### Computed minimum direct gap, electron affinity and ionisation energy across films with (110) faces

Here are minimum direct gap, electron affinity and ionisation energy for 11 films with (110) faces. Every value was calculated with HSE06@PBE, using GPAW. For the structures themselves, a prior relaxation with LDA was used.

| crystal | crystal structure | film | minimum direct gap (eV) | electron affinity (eV) | ionisation energy (eV) |
|---|---|---|---|---|---|
| Si2N2O(110) | Cmc2_1 | 18.7 Å | 5.5 | 2.369 | 7.674 |
| Na2S(110) | antifluorite | 6.8 Å | 3.2 | 2.200 | 5.252 |
| Mg3ZnS4(110) | P4/mmm | 12.7 Å | 2.7 | 3.515 | 5.874 |
| AlAgTe2(110) | I-42d | 11.0 Å | 2.2 | 3.767 | 5.866 |
| ZnSnP2(110) | I-42d | 7.9 Å | 1.8 | 4.276 | 5.561 |
| PbSe(110) | rock salt | 13.1 Å | 1.2 | 3.666 | 4.813 |
| In3SbP2(110) | – | 12 Å, Sb at the surface | 1.1 | 3.606 | 4.516 |
| CdF2(110) | fluorite | 11.2 Å | 5.3 | 3.805 | 8.976 |
| CsCl(110) | CsCl type | 14.0 Å | 5.7 | 0.715 | 6.449 |
| MgZnO2(110) | P4/mmm | 12.6 Å | 4.6 | 2.571 | 5.811 |
| SrF2(110) | fluorite | 6.0 Å | 7.2 | 0.793 | 8.033 |

Mostly, the crystals with a larger minimum direct gap also show a higher ionisation energy. Against the tendency, Na2S(110) and AlAgTe2(110) stand the other way round in ionisation energy: Na2S(110) has the larger minimum direct gap (3.2 eV vs. 2.2 eV), but an ionisation energy of 5.252 eV, which is lower than 5.866 eV. The largest minimum direct gap in the table belongs to SrF2(110) at 7.2 eV, and the smallest to In3SbP2(110) at 1.1 eV.